### Results for crystals of space group Pm: density, volume per atom, minimum optical phonon frequency and formation energy

Below are the density, volume per atom, minimum optical phonon frequency and formation energy of 9 crystals of space group Pm. All values were calculated with PET-MAD-S 1.6 using UPET.

```
crystal,density (g/cm³),volume per atom (Å³),min. optical phonon at Γ (cm⁻¹),formation energy (eV/atom)
Si3Pb3Sb8,6.08,32.75,-25.9,0.2327
WMoSi3Ge,8.80,13.73,133.2,-0.2732
Al2In2BiAs3,5.36,27.77,44.8,-0.3349
ZrSn2N4,5.52,16.52,33.7,-0.4079
Ga4In2As5P,5.23,24.19,46.6,-0.4148
Ta2WCN2,14.25,11.37,143.6,-0.6947
HfNb3Si4,7.57,15.63,134.8,-0.7202
Al4Ga4SbN7,4.86,12.97,20.5,-0.8404
ZrHf3Si4,8.96,17.12,108.8,-0.8907
```

- Density ranges from 4.86 g/cm³ for Al4Ga4SbN7 to 14.25 g/cm³ for Ta2WCN2.
- Where the minimum optical phonon frequency is higher, the density tends to be higher too.
- Compared with Si3Pb3Sb8, Ga4In2As5P has the higher minimum optical phonon frequency (46.6 cm⁻¹ against -25.9 cm⁻¹), yet its density, at 5.23 g/cm³ against 6.08 g/cm³, is lower.

In the phonon table, negative frequencies stand for imaginary ones, which indicates that the structure is not stable in this form.